## Crystals with the zinc-blende structure: calculated mean nearest-neighbour distance, Young's modulus and formation energy

For 10 crystals with the zinc-blende structure, the mean nearest-neighbour distance, Young's modulus and formation energy were calculated with LDA in GPAW and are given in the table.

```
crystal  mean nearest-neighbour distance (Å)  Young's modulus (GPa)  formation energy (eV/atom)
ZnO                                   1.9387                 118.00                       -1.70
AlN                                   1.8839                 309.87                       -1.67
BN                                    1.5497                 912.21                       -1.57
BP                                    1.9455                 383.91                       -0.45
GaAs                                  2.4389                 112.05                       -0.32
InAs                                  2.6066                  73.62                       -0.21
InN                                   2.1345                 146.94                       -0.17
InSb                                  2.7826                  57.45                       -0.09
BAs                                   2.0521                 308.76                       -0.03
SiGe                                  2.3873                 143.09                        0.02
```

- In general, the Young's modulus is lower where the mean nearest-neighbour distance is larger.
- InN has a larger mean nearest-neighbour distance than ZnO, 2.1345 Å against 1.9387 Å. Its Young's modulus is nevertheless higher, 146.94 GPa against 118.00 GPa.
- Down the group, BN 912.21 GPa, BP 383.91 GPa, BAs 308.76 GPa, the Young's modulus decreases at every step.